## Comparison of crystals that contain aluminium by maximum zone-centre phonon frequency without LO shift and density

Calculated values of maximum zone-centre phonon frequency without LO shift and density for 19 crystals that contain aluminium are collected in the table. All calculations used PET-OMat-S and were run in UPET 0.3.1.

\begin{tabular}{lrrr}
\hline
crystal & structure & max. phonon at Γ, no LO shift (cm⁻¹) & density (g/cm³) \\
\hline
Li2TiAl & Heusler & 454 & 2.48 \\
ScAlBN3 & P-3m1 & 1066 & 3.30 \\
Al6In & C2/m & 306 & 3.60 \\
Al4CuRu & I422 & 363 & 4.81 \\
AlBiAsP & P3m1 & 423 & 5.02 \\
Al6CuPt & P-6m2 & 354 & 5.40 \\
Ti3AlCu2 & P4/mmm & 314 & 5.50 \\
AlIn2SbN2 & Pm & 772 & 5.68 \\
Al3InBi3As & Cm & 323 & 5.78 \\
Al4AuPd & Cccm & 294 & 6.69 \\
Al2NiRh & Heusler & 323 & 6.94 \\
TiTaAl2 & Pmmm & 310 & 7.12 \\
LuAlO3 & P6\_3/mmc & 814 & 7.28 \\
Al4Cu5Ir & C2/m & 369 & 7.31 \\
AlNi3 & Fm-3m & 322 & 7.46 \\
Al5W2N7 & P-6m2 & 717 & 7.59 \\
Gd2AlCo2As & P4mm & 326 & 7.70 \\
Al3CoPtRu & P4mm & 380 & 9.08 \\
Al3CoIr4 & P3m1 & 381 & 13.53 \\
\hline
\end{tabular}

Knowing the density of a crystal in this set says little about its maximum zone-centre phonon frequency without LO shift. The lowest density, 2.48 g/cm³, belongs to Li2TiAl, and the highest, 13.53 g/cm³, to Al3CoIr4. Of the crystals listed, 3 contain cobalt. Their density averages 10.10 g/cm³, that of the others 5.75 g/cm³. Al5W2N7 and Gd2AlCo2As have nearly the same density, 7.59 g/cm³ and 7.70 g/cm³, but clearly different values of maximum zone-centre phonon frequency without LO shift, 717 cm⁻¹ and 326 cm⁻¹.